Using MACE 0.3.16 and MACE-MPA-0, we obtained the mean nearest-neighbour distance and density of 11 crystals that contain silver, listed in the table that follows. The mean atomic mass needs no calculation beyond the formula of each crystal.

| crystal | structure | mean nearest-neighbour distance (Å) | density (g/cm³) | mean atomic mass (u) |
|---|---|---|---|---|
| AgPt5 | P4/mmm | 2.7967 | 18.7 | 180.5 |
| InCu2Ag | P4/mmm | 2.7614 | 9.2 | 87.4 |
| GaInAg2Te4 | Ama2 | 2.7305 | 5.6 | 113.8 |
| TiAlCuAg | P4mm | 2.6533 | 6.7 | 61.6 |
| Cu4AgPt | Pm | 2.5868 | 11.3 | 92.9 |
| InAgSeO | I2_12_12_1 | 2.3190 | 6.1 | 79.4 |
| InAgO | P4_222 | 2.1526 | 6.2 | 79.6 |
| BaZrAg2O4 | C2/m | 2.1526 | 5.6 | 63.5 |
| AgNbO3 | P4/mbm | 2.1294 | 6.5 | 49.8 |
| LiAgO | P4/mmm | 2.0998 | 5.9 | 43.6 |
| V4Ag2O11 | C2/m | 1.8108 | 4.5 | 35.0 |

Crystals with a higher mean atomic mass mostly show a larger mean nearest-neighbour distance too, although not every pair need follow this. InAgO and TiAlCuAg run against this pattern. InAgO has the higher mean atomic mass (79.6 u vs. 61.6 u), and still its mean nearest-neighbour distance, 2.1526 Å, is smaller than the 2.6533 Å found for TiAlCuAg. Looking at the mean nearest-neighbour distance, the largest value belongs to AgPt5 (2.7967 Å) and the smallest to V4Ag2O11 (1.8108 Å).